The table lists the band gap and mean nearest-neighbour distance of 8 crystals that contain magnesium, calculated with revPBE in Quantum ESPRESSO 7.5.

```
crystal             band gap (eV)  mean nearest-neighbour distance (Å)
MgO (rock salt)             4.404                               2.1430
MgZnO2 (P4/mmm)             1.478                               2.1594
CaMgS2 (R-3m)               2.913                               2.7222
SrMgS2 (R-3m)               2.828                               2.7895
BaMgS2 (R-3m)               2.215                               2.8642
MgAg3 (Cu3Au type)          0.000                               2.9783
LiMg (CsCl type)            0.000                               3.0057
YMg (CsCl type)             0.000                               3.3216
```

YMg has the largest mean nearest-neighbour distance (3.3216 Å), while MgO has the smallest mean nearest-neighbour distance (2.1430 Å). As a tendency, a larger mean nearest-neighbour distance goes with a smaller band gap. Compare SrMgS2 with MgZnO2: the mean nearest-neighbour distance is 2.7895 Å against 2.1594 Å, so larger for SrMgS2, while the band gap of SrMgS2 is larger, 2.828 eV against 1.478 eV. Along the series CaMgS2 2.7222 Å, SrMgS2 2.7895 Å, BaMgS2 2.8642 Å, where one element moves down its group, the mean nearest-neighbour distance rises at every step. The mean nearest-neighbour distance is almost equal for MgO and MgZnO2, at 2.1430 Å and 2.1594 Å, yet their band gap differs clearly, 4.404 eV against 1.478 eV.